Density and Debye temperature of crystals that contain phosphorus

What follows is a table of 10 crystals that contain phosphorus with their density and Debye temperature. None of the values is measured. All were calculated at the PET-OMAD-S level using UPET.

```
crystal       structure  density (g/cm³)  elastic Debye temperature (K)
Sn2Pb2P2BrCl       P2/m            6.426                          182.2
In3As2P            P3m1            5.330                          247.3
In2AsP            P-4m2            5.202                          258.7
LiNi2P2          I4/mmm            4.891                          421.5
Al3In2Sb2P3          Cm            4.199                          301.8
Al2In2SbP3         Cmm2            4.178                          307.3
AlGa3P3N            R3m            4.058                          466.1
Al6SbAs4P          P3m1            3.635                          347.6
Al3AsPN            P3m1            3.174                          434.8
Al5As2P3          I-4m2            2.932                          440.6
```

The Debye temperature and the density tend to run against each other. Where the Debye temperature is higher, the density is mostly lower. LiNi2P2 does not fit this tendency: its Debye temperature is higher than that of Al2In2SbP3 (421.5 K against 307.3 K), yet its density is higher (4.891 g/cm³ against 4.178 g/cm³).

The 6 crystals that contain aluminium have a mean density of 3.696 g/cm³, the others one of 5.462 g/cm³. No crystal in the table exceeds Sn2Pb2P2BrCl in density, which reaches 6.426 g/cm³ there, and none falls below Al5As2P3, at 2.932 g/cm³.